# Crystals of space group C2/m compared by density, formation energy and volume per atom

Below are density, formation energy and volume per atom of 17 crystals of space group C2/m. None of the values is measured. They were computed in UPET with PET-OMat-S+D3(BJ). Mean atomic mass comes from the chemical formula, not from the calculations.

<table>
<tr><th>crystal</th><th>density (g/cm³)</th><th>mean atomic mass (u)</th><th>formation energy (eV/atom)</th><th>volume per atom (Å³)</th></tr>
<tr><td>BiSbTe3</td><td>7.17</td><td>142.71</td><td>-0.174</td><td>33.04</td></tr>
<tr><td>AlGaInN3</td><td>6.91</td><td>42.26</td><td>-0.391</td><td>10.15</td></tr>
<tr><td>BiSbSe3</td><td>6.88</td><td>113.53</td><td>-0.338</td><td>27.40</td></tr>
<tr><td>Hf3Se2S4</td><td>6.72</td><td>91.29</td><td>-1.583</td><td>22.55</td></tr>
<tr><td>GeSn2Se6</td><td>5.96</td><td>87.10</td><td>-0.296</td><td>24.26</td></tr>
<tr><td>BiSbS3</td><td>5.90</td><td>85.38</td><td>-0.359</td><td>24.03</td></tr>
<tr><td>Sb2TeSeS</td><td>5.84</td><td>96.43</td><td>-0.259</td><td>27.42</td></tr>
<tr><td>Sn3Se4S2</td><td>5.48</td><td>81.79</td><td>-0.430</td><td>24.77</td></tr>
<tr><td>ZrHf2S6</td><td>5.47</td><td>71.17</td><td>-1.695</td><td>21.60</td></tr>
<tr><td>Y2ScAlN4</td><td>5.25</td><td>38.22</td><td>-1.678</td><td>12.10</td></tr>
<tr><td>YSc6InN8</td><td>5.14</td><td>36.59</td><td>-1.786</td><td>11.83</td></tr>
<tr><td>CdHgCl4</td><td>4.90</td><td>75.80</td><td>-1.084</td><td>25.70</td></tr>
<tr><td>Sb2S3</td><td>4.72</td><td>67.94</td><td>-0.341</td><td>23.90</td></tr>
<tr><td>CuBiCl4</td><td>4.55</td><td>69.05</td><td>-0.939</td><td>25.20</td></tr>
<tr><td>Sc3AlN4</td><td>4.27</td><td>27.23</td><td>-1.867</td><td>10.59</td></tr>
<tr><td>InAgCl4</td><td>4.02</td><td>60.75</td><td>-1.127</td><td>25.12</td></tr>
<tr><td>RbKLa2S4</td><td>3.78</td><td>66.33</td><td>-2.029</td><td>29.12</td></tr>
</table>

At the top of the formation energy range is BiSbTe3, with -0.174 eV/atom. At the bottom is RbKLa2S4, with -2.029 eV/atom. The formation energy and the mean atomic mass tend to rise together. Crystals with a higher formation energy mostly have a higher mean atomic mass. Sb2S3 and Hf3Se2S4 form an exception. Sb2S3 has a higher formation energy (-0.341 eV/atom against -1.583 eV/atom). Its mean atomic mass is lower all the same (67.94 u against 91.29 u). Split the table by whether the crystals contain scandium. The 3 that do average -1.777 eV/atom in formation energy. The rest average -0.789 eV/atom.